## Calculated maximum shift of a host atom and maximum gap near the Fermi level of point defects in crystals that contain indium

The maximum shift of a host atom and maximum gap near the Fermi level given here for 12 point defects in crystals that contain indium are calculated values (PBEsol, the unnamed code).

```
crystal        crystal structure                                                                defect  max. shift of a host atom (Å)  max. gap near the Fermi level (eV)
Sc3Ga2InN6                  P3m1                                   Sc-on-In antisite, cell of 48 atoms                           0.06                               1.024
AlGa2InO6                     Cm                     Al-on-Ga antisite (6-fold site), cell of 30 atoms                           0.09                               1.907
YSc2In2N5                   C2/m              N vacancy (next to 3 In, 1 Sc and 2 Y), cell of 29 atoms                           0.14                               0.797
GaInN2                     P-4m2  N vacancy, −0.5% biaxial strain in the (001) plane, cell of 31 atoms                           0.21                               1.367
AlIn3S6                       R3                                      H interstitial, cell of 31 atoms                           0.25                               0.965
GaInS2                         –                     S vacancy (next to 3 In), sheet, cell of 35 atoms                           0.29                               1.276
Al2In3P5                    Imm2                                          Al vacancy, cell of 29 atoms                           0.39                               1.091
GaIn2P3                     P3m1                                          Ga vacancy, cell of 23 atoms                           0.50                               0.665
GaInCu2O4                   Pmma                                     Li interstitial, cell of 33 atoms                           0.51                               0.270
InSbSe3                        –                                   In vacancy, sheet, cell of 34 atoms                           0.51                               0.719
Al2Ga3InAs4P2                 P1                            Al vacancy (site 1 of 4), cell of 23 atoms                           0.53                               0.692
In2O3                       Pbca                                      O interstitial, cell of 41 atoms                           0.67                               0.549
```

The largest maximum gap near the Fermi level in the table is found for the Al-on-Ga antisite in AlGa2InO6, with 1.907 eV. The smallest maximum gap near the Fermi level is that of the Li interstitial in GaInCu2O4, with 0.270 eV. For most pairs of crystals in the table, the one with the larger maximum shift of a host atom has the smaller maximum gap near the Fermi level. Although the maximum shift of a host atom of the N vacancy in GaInN2 (0.21 Å) is larger than that of the Sc-on-In antisite in Sc3Ga2InN6 (0.06 Å), the maximum gap near the Fermi level of the N vacancy in GaInN2 (1.367 eV) is larger than that of the Sc-on-In antisite in Sc3Ga2InN6 (1.024 eV). The S vacancy in GaInS2 and the N vacancy in YSc2In2N5 also depart from the trend. The S vacancy in GaInS2 has the larger maximum shift of a host atom (0.29 Å against 0.14 Å) but the larger maximum gap near the Fermi level (1.276 eV against 0.797 eV).